# Tabulated band gaps of crystals of three elements

The following table contains calculated values of the band gaps for 9 crystals of three elements. The calculations were performed in VASP with B3LYP. Structural relaxation was carried out in advance with PBE, not with the method used for the values reported here. It should be kept in mind that the mean atomic mass follows from the composition and was not calculated.

```
crystal          band gap (eV)  mean atomic mass (u)
NiPO4 (P3_121)           2.324                  25.6
K2BrCl (P4/mmm)          6.115                  48.4
Tl3PBr6 (Fm-3m)          1.637                 112.4
YInO3 (R32)              4.389                  50.3
Y2TiO5 (Cmcm)            5.028                  38.2
SiSn3O8 (P2/m)           3.126                  42.7
K3PBr6 (Fm-3m)           3.750                  62.8
B2PN (R3m)               1.922                  16.7
BPO4 (P3_121)            9.311                  17.6
```

Of the crystals in the table, BPO4 has the largest band gap, at 9.311 eV, and Tl3PBr6 has the smallest, at 1.637 eV. From these data, no systematic connection between band gap and mean atomic mass can be identified.